The table lists 13 crystals that contain selenium with their minimum direct gaps, calculated with PBE in PySCF 2.15.1. Geometries: relaxed earlier with PBEsol. Unlike the other columns, the mean atomic mass is fixed by the formula.

| crystal | structure | minimum direct gap (eV) | mean atomic mass (u) |
|---|---|---|---|
| SrSe | rock salt | 2.98 | 83.30 |
| GeSnSeS3 | P1 | 1.84 | 61.08 |
| MgZnSe2 | P-4m2 | 1.82 | 61.91 |
| CdSe | zinc blende | 0.60 | 95.69 |
| SrHf2PbSe6 | Amm2 | 0.54 | 112.56 |
| RuSe2 | Pa-3 | 0.51 | 86.34 |
| Pb5TeSe2S2 | R-3m | 0.38 | 138.57 |
| Ge3PbTe2Se2 | C2/m | 0.30 | 104.78 |
| Pb4Se3S | R-3m | 0.29 | 137.22 |
| Pb3TeSe2 | I4/mmm | 0.28 | 151.19 |
| GeSnTeSe | R3m | 0.25 | 99.48 |
| TlBiTeSe | R3m | 0.20 | 154.98 |
| Zn5HgTe5Se | P3m1 | 0.15 | 103.71 |

The largest minimum direct gap in the table is found for SrSe (2.98 eV), the smallest for Zn5HgTe5Se (0.15 eV). As a rule, the minimum direct gap falls as the mean atomic mass rises in this table. Against the tendency, the minimum direct gap of Pb5TeSe2S2 is larger than that of GeSnTeSe (0.38 eV against 0.25 eV), although Pb5TeSe2S2 has the higher mean atomic mass (138.57 u against 99.48 u). Split by whether they contain tellurium, the crystals give mean minimum direct gaps of 0.26 eV (6 crystals) and 1.23 eV (the rest).